The table collects BEEF-vdW results from VASP 6.6.1 for the lattice parameter a, formation energy and density of states near the Fermi level of 17 crystals of space group Pm-3m. Unlike the other columns, the mean atomic mass comes directly from the formula rather than from the calculations.

```
crystal    a (Å)  formation energy (eV/atom)  DOS within 0.2 eV of the Fermi level (states/eV per atom)  mean atomic mass (u)
Ba3InO    5.5476                       -1.29                                                      0.977                108.56
HfTa3CN3  4.4641                       -0.97                                                      0.411                 96.92
Hf4C3N    4.6209                       -1.23                                                      0.180                 95.50
Hf3CdN4   4.5974                       -1.11                                                      0.167                 87.99
Hf3CuN4   4.4963                       -1.22                                                      0.300                 81.88
Y3InO     4.7992                       -1.44                                                      0.633                 79.51
Sr3InO    5.2640                       -1.34                                                      0.891                 78.74
MgHf3N4   4.5031                       -1.61                                                      0.152                 76.98
Y3GaO     4.7157                       -1.43                                                      0.596                 70.49
Y3ScO     4.8796                       -1.14                                                      1.283                 65.53
HfNb3CN3  4.4699                       -1.04                                                      0.491                 63.91
Zr3HfCN3  4.6144                       -1.53                                                      0.294                 63.27
Y3AlO     4.7363                       -1.39                                                      0.617                 61.94
Zr4C3N    4.6853                       -1.15                                                      0.208                 51.87
Ca3InO    4.9272                       -1.43                                                      0.673                 50.21
HfTi3CN3  4.3602                       -1.49                                                      0.371                 47.02
Ti4C3N    4.3132                       -1.11                                                      0.233                 30.19
```

With 1.283 states/eV per atom, Y3ScO tops the table in density of states near the Fermi level, and MgHf3N4 comes last with 0.152 states/eV per atom. Crystals with a larger lattice parameter a tend to have a higher density of states near the Fermi level as well, although the trend is not strict.

Hf4C3N departs from this trend: its lattice parameter a is larger than that of HfTa3CN3 (4.6209 Å against 4.4641 Å), yet its density of states near the Fermi level is lower (0.180 states/eV per atom against 0.411 states/eV per atom). Another exception involves Zr4C3N and HfNb3CN3. The lattice parameter a of Zr4C3N is larger, at 4.6853 Å compared with 4.4699 Å, but its density of states near the Fermi level of 0.208 states/eV per atom is lower than the 0.491 states/eV per atom of HfNb3CN3. Moving one element down its group gives the series Ca3InO 0.673 states/eV per atom, Sr3InO 0.891 states/eV per atom, Ba3InO 0.977 states/eV per atom, and the density of states near the Fermi level grows at each step.